The density, minimum direct gap and mean nearest-neighbour distance shown here for 11 crystals of four elements are calculated values. VASP was used, with r2SCAN as the method. Unlike the other columns, the mean atomic mass follows directly from the formula.

| crystal | structure | density (g/cm³) | minimum direct gap (eV) | mean atomic mass (u) | mean nearest-neighbour distance (Å) |
|---|---|---|---|---|---|
| SnPb4Se2S3 | I4/mmm | 7.3 | 0.4 | 120 | 2.9607 |
| HfZnAl2N4 | Pm | 6.2 | 3.0 | 44 | 1.9178 |
| Mg2ZnCdO4 | P4mm | 5.7 | 2.7 | 36 | 2.0863 |
| NaLaZr2O6 | Fm-3m | 5.2 | 3.2 | 44 | 2.2307 |
| Sc3AlInN5 | Imm2 | 5.2 | 1.5 | 35 | 2.1817 |
| Zn4SiSnO8 | I-4 | 5.1 | 2.4 | 38 | 1.8363 |
| Y2ScAlO6 | P4/mmm | 5.0 | 2.9 | 35 | 2.0323 |
| Al2In4Sb3P3 | Cm | 4.8 | 0.3 | 81 | 2.5699 |
| MgSnB2O6 | R-3 | 4.5 | 4.8 | 26 | 1.5206 |
| Cs2LiLaI6 | Fm-3m | 4.3 | 3.5 | 117 | 3.2603 |
| YSc2AlO6 | P-6m2 | 4.1 | 4.0 | 30 | 2.0191 |

A tendency can be seen for the mean atomic mass to be higher in crystals whose mean nearest-neighbour distance is larger. This does not hold for every pair. Sc3AlInN5 has a larger mean nearest-neighbour distance than HfZnAl2N4 (2.1817 Å against 1.9178 Å), but a lower mean atomic mass (35 u against 44 u). For Y2ScAlO6 and Zn4SiSnO8, too, the tendency does not hold. The mean nearest-neighbour distance of Y2ScAlO6 is larger (2.0323 Å against 1.8363 Å), but a mean atomic mass of 35 u is calculated for Y2ScAlO6, which is lower than the 38 u obtained for Zn4SiSnO8.